## Results for single layers that contain sulfur: band gap, ionisation energy and electron affinity

This page collects calculated band gap, ionisation energy and electron affinity for 11 single layers that contain sulfur. The calculations used PBE as implemented in VASP 6.6.1. Structure relaxation was done earlier, with PBEsol.

| crystal | band gap (eV) | ionisation energy (eV) | electron affinity (eV) |
|---|---|---|---|
| ZrSnS4 | 0.3 | 6.502 | 6.2 |
| ZrHfSe2S2 | 0.4 | 5.702 | 5.3 |
| PtSnSe2S2 | 0.8 | 5.409 | 4.7 |
| ZrHfSeS3 | 0.8 | 5.976 | 5.2 |
| Zr3SeS5 | 1.0 | 6.187 | 5.2 |
| Zr2HfSeS5 | 1.0 | 6.167 | 5.2 |
| PtSnSeS3 | 1.0 | 5.729 | 4.7 |
| ZrHf2SeS5 | 1.0 | 6.150 | 5.1 |
| ZrHfS4 | 1.1 | 6.333 | 5.2 |
| ZrPtSn2S8 | 1.1 | 6.445 | 5.3 |
| W3Se2S4 | 1.9 | 5.423 | 3.6 |

Across the table the ionisation energy ranges from 5.409 eV for PtSnSe2S2 to 6.502 eV for ZrSnS4. Crystals with a larger electron affinity mostly have a higher ionisation energy as well.

An exception appears with ZrHfSe2S2, whose electron affinity of 5.3 eV exceeds that of Zr3SeS5 (5.2 eV). Its ionisation energy, 5.702 eV, is nevertheless lower than that of Zr3SeS5, 6.187 eV. Averaged over the 8 crystals that contain zirconium, the ionisation energy is 6.183 eV. For the rest it is 5.520 eV.